A table of Drude plasma energy and mean nearest-neighbour distance for crystals of two elements

Using r2SCAN+D3(BJ) in the unnamed code, we obtained the Drude plasma energy and mean nearest-neighbour distance of 8 crystals of two elements. The table shows them.

\begin{tabular}{lrrr}
\hline
crystal & structure & Drude plasma energy (eV) & mean nearest-neighbour distance (Å) \\
\hline
ScB2 & P6/mmm & 5.612 & 2.044 \\
NbMo & Cmmm & 8.322 & 2.754 \\
TaNb & Cmmm & 8.827 & 2.842 \\
IrO2 & rutile & 3.930 & 1.954 \\
ScP2 & P6/mmm & 7.920 & 2.515 \\
V2Sn & I4/mmm & 3.939 & 2.627 \\
RuO2 & rutile & 3.466 & 1.930 \\
NbW & Cmmm & 8.178 & 2.777 \\
\hline
\end{tabular}

TaNb has the highest Drude plasma energy, 8.827 eV. RuO2 has the lowest Drude plasma energy, 3.466 eV. In most cases, a higher Drude plasma energy goes with a larger mean nearest-neighbour distance. Compare ScB2 with V2Sn. The Drude plasma energy of ScB2 is higher, at 5.612 eV against 3.939 eV. But its mean nearest-neighbour distance is smaller, at 2.044 Å against 2.627 Å. IrO2 and V2Sn have nearly the same Drude plasma energy, 3.930 eV and 3.939 eV. Their mean nearest-neighbour distances differ clearly: 1.954 Å and 2.627 Å. The 3 crystals that contain niobium have a mean Drude plasma energy of 8.442 eV. The others have a mean of 4.973 eV.